Band gap, volume per atom and density of crystals that contain titanium

For 10 crystals that contain titanium, the band gap, volume per atom and density were computed at the PBE+U level in the unnamed plane-wave code and are listed here.

| crystal | band gap (eV) | volume per atom (Å³) | density (g/cm³) |
|---|---|---|---|
| Ti3GeO8 (P4/mmm) | 0.59 | 9.5 | 5.01 |
| Li2TiWO6 (P4/m) | 1.80 | 10.9 | 5.22 |
| TiAlBi2O6 (P4/mmm) | 0.00 | 11.9 | 8.25 |
| Sr2TiCrO6 (P4/mmm) | 0.00 | 11.9 | 5.17 |
| BaSrTi2O6 (R3m) | 2.44 | 12.8 | 5.41 |
| KLaZrTiO6 (P2/m) | 2.39 | 13.3 | 5.15 |
| Ba2TiSnO6 (P4/mmm) | 2.18 | 13.8 | 6.47 |
| Ba2TiSnO6 (Pmm2) | 1.79 | 13.9 | 6.40 |
| TiSiO4 (P4_122) | 3.76 | 20.9 | 1.86 |
| TiGeO4 (F-43m) | 4.33 | 23.2 | 2.20 |

There was a general trend in the table for the band gap to be larger when the volume per atom was larger. An exception to this was found in Ba2TiSnO6 (Pmm2) compared with BaSrTi2O6: 13.9 Å³ against 12.8 Å³ for the volume per atom, which is larger for Ba2TiSnO6 (Pmm2), but 1.79 eV against 2.44 eV for the band gap, which is smaller for Ba2TiSnO6 (Pmm2).